**Table of density and mean nearest-neighbour distance for crystals of space group I-42m**

For 20 crystals of space group I-42m, the density and mean nearest-neighbour distance were calculated at the PET-OMat-S level using UPET. The results are collected in the following table.

```
crystal      density (g/cm³)  mean nearest-neighbour distance (Å)
AlIn3P4                  4.1                                 2.46
ZrSn3O8                  6.7                                 2.04
FeCu2SnSe4               5.5                                 2.45
Li2TiCu2S4               3.2                                 2.33
LiLaTi2O6                4.9                                 2.06
Al2GaBN4                 4.1                                 1.73
AlGa2InP4                3.8                                 2.41
ScTi2AgO6                5.2                                 2.05
GaCd2CuSe4               5.4                                 2.52
Li2CdGeTe4               4.6                                 2.69
Cr3P                     6.8                                 2.29
SrCaRu2O6                5.9                                 2.09
Al2GaPN4                 3.9                                 1.83
ZnCdHg2Te4               6.5                                 2.76
Na4ZnHg3As4              6.1                                 2.84
ZnIn2Se4                 5.1                                 2.54
AlFe6AsN2                7.2                                 2.01
CoCu2SnS4                4.5                                 2.30
ZrZnCu2S4                4.2                                 2.34
AlGaIn10N12              6.4                                 2.12
```

The mean nearest-neighbour distance and the density show no clear relation in this table. With mean nearest-neighbour distance values of 2.33 Å and 2.29 Å, Li2TiCu2S4 and Cr3P are almost equal in this respect. Their densities, 3.2 g/cm³ and 6.8 g/cm³, differ clearly. The mean nearest-neighbour distance ranges from 1.73 Å for Al2GaBN4 to 2.84 Å for Na4ZnHg3As4.